# Maximum atomic spin moment and maximum gap near the Fermi level of point defects in crystals that contain sulfur, calculated values

Calculations with rVV10 in the unnamed plane-wave code supply the maximum atomic spin moment and maximum gap near the Fermi level of the 9 point defects in crystals that contain sulfur shown below.

```
crystal  crystal structure                                          defect  max. spin moment of an atom (μB)  max. gap near the Fermi level (eV)
SiS2                P2_1/c                      In-doped, cell of 36 atoms                              0.13                                2.71
ZrS3                P2_1/m  12.5% V, +2% biaxial strain in the (001) plane                              1.03                                0.83
MoS2                   R3m                       I-doped, cell of 48 atoms                              0.19                                0.68
GeS2              P4_2/nmc                      Bi-doped, cell of 24 atoms                              0.14                                0.61
SnS2             CdI2 type                       B-doped, cell of 27 atoms                              0.23                                0.59
S                     P3_2      close pair of Co dopants, cell of 27 atoms                              1.55                                0.40
HfS2             CdI2 type                      Re-doped, cell of 27 atoms                              1.75                                0.39
Sb2S3                 Pnma                      Mo-doped, cell of 40 atoms                              1.88                                0.34
NiPS3                 C2/m       S vacancy (site 2 of 2), cell of 29 atoms                              1.16                                0.29
```

Taken as a whole, the table shows a smaller maximum gap near the Fermi level for crystals whose maximum atomic spin moment is larger. The tendency does not hold for ZrS3 with 12.5% V and Bi-doped GeS2. With a maximum atomic spin moment of 1.03 μB, ZrS3 with 12.5% V lies above Bi-doped GeS2 at 0.14 μB, yet the maximum gap near the Fermi level of ZrS3 with 12.5% V is larger, with 0.83 eV against 0.61 eV. At the upper end of the range in maximum gap near the Fermi level stands In-doped SiS2, with 2.71 eV. At the lower end stands the S vacancy in NiPS3, with 0.29 eV.